The table gives calculated density and volume per atom for 12 crystals of space group P6/mmm. The calculations were done in GPAW at the revPBE level. Only the mean atomic mass is not a calculated result here. It follows from the formula alone.

| crystal | density (g/cm³) | mean atomic mass (u) | volume per atom (Å³) |
|---|---|---|---|
| LaPt5 | 15.985 | 185.72 | 19.3 |
| YPt5 | 15.804 | 177.38 | 18.6 |
| LiPt5 | 14.977 | 163.72 | 18.2 |
| CaPt5 | 14.916 | 169.25 | 18.8 |
| Sb | 6.844 | 121.76 | 29.5 |
| Sn | 6.837 | 118.71 | 28.8 |
| SnSb | 6.809 | 120.23 | 29.3 |
| VB2 | 5.025 | 24.19 | 8.0 |
| ScC2 | 4.478 | 22.99 | 8.5 |
| VAl2 | 3.853 | 34.97 | 15.1 |
| ScB2 | 3.623 | 22.19 | 10.2 |
| ScP2 | 3.469 | 35.63 | 17.1 |

Crystals with a higher density mostly also have a higher mean atomic mass. ScC2 and ScP2 depart from this pattern. The density is higher for ScC2 (4.478 g/cm³) than for ScP2 (3.469 g/cm³), yet the mean atomic mass of ScC2, at 22.99 u, is lower than the 35.63 u found for ScP2. Although ScP2 has the heavier atoms, they are spread over more volume, 17.1 Å³ versus 8.5 Å³ for ScC2. That is why ScP2 is the less dense of the two.